Calculations with r2SCAN, performed in the unnamed plane-wave code, provide the minimum optical phonon frequency and maximum zone-centre phonon frequency without LO shift of the 8 crystals of space group Cmmm tabulated below.

```json
[
  {"crystal": "GaIn3", "min. optical phonon at Γ (cm⁻¹)": 14.8, "max. phonon at Γ, no LO shift (cm⁻¹)": 122.8},
  {"crystal": "TaIrO4", "min. optical phonon at Γ (cm⁻¹)": -34.3, "max. phonon at Γ, no LO shift (cm⁻¹)": 752.4},
  {"crystal": "SrZn2O3", "min. optical phonon at Γ (cm⁻¹)": -97.8, "max. phonon at Γ, no LO shift (cm⁻¹)": 594.6},
  {"crystal": "HfSn3O8", "min. optical phonon at Γ (cm⁻¹)": 101.7, "max. phonon at Γ, no LO shift (cm⁻¹)": 773.4},
  {"crystal": "HfSi", "min. optical phonon at Γ (cm⁻¹)": 92.5, "max. phonon at Γ, no LO shift (cm⁻¹)": 318.4},
  {"crystal": "WMoO4", "min. optical phonon at Γ (cm⁻¹)": 131.7, "max. phonon at Γ, no LO shift (cm⁻¹)": 723.4},
  {"crystal": "BaZn3O4", "min. optical phonon at Γ (cm⁻¹)": -52.0, "max. phonon at Γ, no LO shift (cm⁻¹)": 600.8},
  {"crystal": "Zr2TiSiO8", "min. optical phonon at Γ (cm⁻¹)": -151.9, "max. phonon at Γ, no LO shift (cm⁻¹)": 826.2}
]
```

The maximum zone-centre phonon frequency without LO shift and the minimum optical phonon frequency do not appear to be related in any systematic way for these crystals.

In the phonon table above, a negative frequency denotes an imaginary mode, which indicates that the structure is not stable in this form.